## Crystals that contain aluminium: minimum direct gap and density

The table lists 16 crystals that contain aluminium with their minimum direct gap and density. All values were calculated with r2SCAN in VASP 6.6.1.

<table>
<tr><th>crystal</th><th>structure</th><th>minimum direct gap (eV)</th><th>density (g/cm³)</th></tr>
<tr><td>Al2SnPbO6</td><td>R32</td><td>1.3</td><td>7.415</td></tr>
<tr><td>SrHfAl2O6</td><td>R32</td><td>4.3</td><td>6.803</td></tr>
<tr><td>TaAl2SbO8</td><td>P2</td><td>4.0</td><td>6.705</td></tr>
<tr><td>AlIn5N6</td><td>P3m1</td><td>0.2</td><td>6.424</td></tr>
<tr><td>Y3AlIn2N6</td><td>P4mm</td><td>1.0</td><td>6.371</td></tr>
<tr><td>AlGa3In2N6</td><td>P3m1</td><td>0.9</td><td>6.033</td></tr>
<tr><td>La2YAlO6</td><td>P3m1</td><td>3.4</td><td>5.885</td></tr>
<tr><td>LaAl2AsO6</td><td>R32</td><td>1.3</td><td>5.808</td></tr>
<tr><td>Al2In4Sb3As3</td><td>Cm</td><td>0.2</td><td>5.155</td></tr>
<tr><td>YAl2GaO6</td><td>R3</td><td>5.0</td><td>5.125</td></tr>
<tr><td>Al4Cu4Se7S</td><td>Imm2</td><td>1.3</td><td>4.654</td></tr>
<tr><td>ZnAl2O4</td><td>spinel</td><td>4.8</td><td>4.616</td></tr>
<tr><td>Al2GaInSbAsP2</td><td>Cm</td><td>0.3</td><td>4.246</td></tr>
<tr><td>Sc5Al2N7</td><td>C2/m</td><td>1.4</td><td>4.197</td></tr>
<tr><td>Al2GaInS6</td><td>P-6m2</td><td>0.7</td><td>3.483</td></tr>
<tr><td>NaAlTeS</td><td>Pmm2</td><td>0.9</td><td>3.097</td></tr>
</table>

The mean minimum direct gap is 3.4 eV for the 7 crystals that contain oxygen, and 0.8 eV for the rest. For these crystals, the minimum direct gap and the density do not seem to be related.